### Point defects in crystals that contain sulfur: calculated defect formation energy and gap between filled and empty levels

Listed below are the defect formation energy and gap between filled and empty levels of 14 point defects in crystals that contain sulfur. All values were calculated at the PBEsol level, with SIESTA used throughout.

| crystal | crystal structure | defect | defect formation energy (eV) | gap between filled and empty levels (eV) |
|---|---|---|---|---|
| Cd4Se3S | Cm | Cd vacancy (site 1 of 4), cell of 31 atoms | 3.334 | 0.00 |
| LiGaS2 | Pmn2_1 | S vacancy (next to 3 Ga and 1 Li), cell of 31 atoms | 3.125 | 1.58 |
| NbCo2SbS2 | Pmn2_1 | S vacancy (next to 3 Co and 1 Nb), cell of 23 atoms | 2.953 | 0.26 |
| Pb2SeS | R-3m | Pb vacancy, cell of 27 atoms | 2.543 | 0.00 |
| Si2P2S | Cmc2_1 | P vacancy, cell of 29 atoms | 2.444 | 0.15 |
| Zn3Hg2S5 | R3m | Hg vacancy (site 1 of 2), cell of 29 atoms | 2.338 | 0.00 |
| AgSbS2 | C2/c | Ag-on-S antisite (next to 2 Ag and 1 Sb), cell of 32 atoms | 2.177 | 0.00 |
| Ga2TeS2 | I4_1md | Ga-on-Te antisite, cell of 30 atoms | 2.097 | 0.08 |
| Cd6Te2Se3S | P3m1 | Te vacancy (site 1 of 2), cell of 35 atoms | 2.040 | 0.14 |
| Zn3HgSeS3 | P3m1 | Se interstitial, cell of 33 atoms | 1.860 | 1.17 |
| Sb2S3 | – | Sb-on-S antisite (3-fold site), sheet, cell of 30 atoms | 1.265 | 0.00 |
| Hf2Te3S3 | – | Te-on-S antisite (site 1 of 3), sheet, cell of 32 atoms | 0.711 | 0.00 |
| ZrHfSO3 | Pmm2 | Hf-on-Zr antisite, cell of 24 atoms | −0.099 | 1.90 |
| PbS | rock salt | F interstitial, cell of 33 atoms | −1.948 | 0.00 |

Of all entries, the Cd vacancy in Cd4Se3S has the highest defect formation energy and the F interstitial in PbS the lowest, with 3.334 eV and −1.948 eV respectively. Within this table, the gap between filled and empty levels shows no recognisable trend with the defect formation energy. Only neutral defects are treated here, and the pure elements serve as the reservoir for exchanged atoms in the energies.